Crystals that contain carbon: shear modulus, bulk modulus, minimum optical phonon frequency and density

The table below lists the calculated shear modulus, bulk modulus, minimum optical phonon frequency and density of 9 crystals that contain carbon, obtained with PET-OMat-S in UPET.

| crystal | structure | shear modulus (GPa) | bulk modulus (GPa) | min. optical phonon at Γ (cm⁻¹) | density (g/cm³) |
|---|---|---|---|---|---|
| CrMoCN | P3m1 | 195.74 | 302.0 | 170 | 7.7 |
| Ti3CrCN3 | Pm | 168.54 | 260.0 | 231 | 5.5 |
| HfNbAl3C4 | P-6m2 | 140.91 | 195.8 | 57 | 6.4 |
| Si3SnC4 | Amm2 | 140.46 | 178.2 | 155 | 4.4 |
| TaNbCN | R-3m | 137.18 | 292.8 | 71 | 11.1 |
| Nb3WC2 | Cm | 100.94 | 229.8 | 129 | 9.7 |
| Ti2SiC | R-3m | 81.89 | 158.0 | 198 | 4.3 |
| ZrSi5SnC5 | P3 | 63.32 | 156.2 | 140 | 4.5 |
| Sc6Cr2CN | Fm-3m | 50.39 | 102.7 | −69 | 3.7 |

Reading down the column, TaNbCN has the highest density, 11.1 g/cm³, and Sc6Cr2CN the lowest, 3.7 g/cm³. If the rows are compared pairwise, the one with the higher density usually also has the higher bulk modulus. Compare HfNbAl3C4 with Ti3CrCN3. With 6.4 g/cm³ against 5.5 g/cm³, HfNbAl3C4 has the higher density, and still its bulk modulus is lower: 195.8 GPa against 260.0 GPa. If only the 3 crystals that contain niobium are taken, the mean density is 9.1 g/cm³. Without them it is 5.0 g/cm³.

Before reading the table further, recall the convention: a phonon frequency listed as negative is imaginary. Such a frequency tells us that this form of the structure is not stable.